Here you will find 10 crystals that contain gold, each with its density, Debye temperature and Poisson's ratio. None of these values are measured. They come from SevenNet-0 calculations run in SevenNet.

\begin{tabular}{lrrrr}
\hline
crystal & structure & density (g/cm³) & elastic Debye temperature (K) & Poisson's ratio \\
\hline
Ca2AuBrO2 & R-3m & 5.20 & 244.6 & 0.337 \\
Au2HgSiTe3S & Cm & 7.38 & 77.2 & 0.419 \\
AuPdSn8 & C222 & 8.12 & 112.6 & 0.425 \\
Cu2AuSn3 & P6\_3/mmc & 9.12 & 162.8 & 0.402 \\
Co3Au & Cu3Au type & 12.15 & 321.0 & 0.366 \\
FeCoAuPd & Pmmm & 12.19 & 262.7 & 0.374 \\
FeNiAuPt & Pmmm & 14.86 & 249.6 & 0.379 \\
NiAu3 & Cu3Au type & 16.49 & 123.4 & 0.453 \\
ZrAu7Pt & Imm2 & 16.95 & 107.9 & 0.458 \\
Au2PdPt & P2/m & 17.18 & 164.1 & 0.424 \\
\hline
\end{tabular}

The Poisson's ratio and the Debye temperature mostly move in opposite directions: a higher Poisson's ratio usually comes with a lower Debye temperature. Compare NiAu3 with Au2HgSiTe3S. Although NiAu3 has the higher Poisson's ratio (0.453, against 0.419), its Debye temperature of 123.4 K is higher than the 77.2 K of Au2HgSiTe3S. Co3Au has the highest Debye temperature in the table, at 321.0 K. The lowest Debye temperature belongs to Au2HgSiTe3S, at 77.2 K.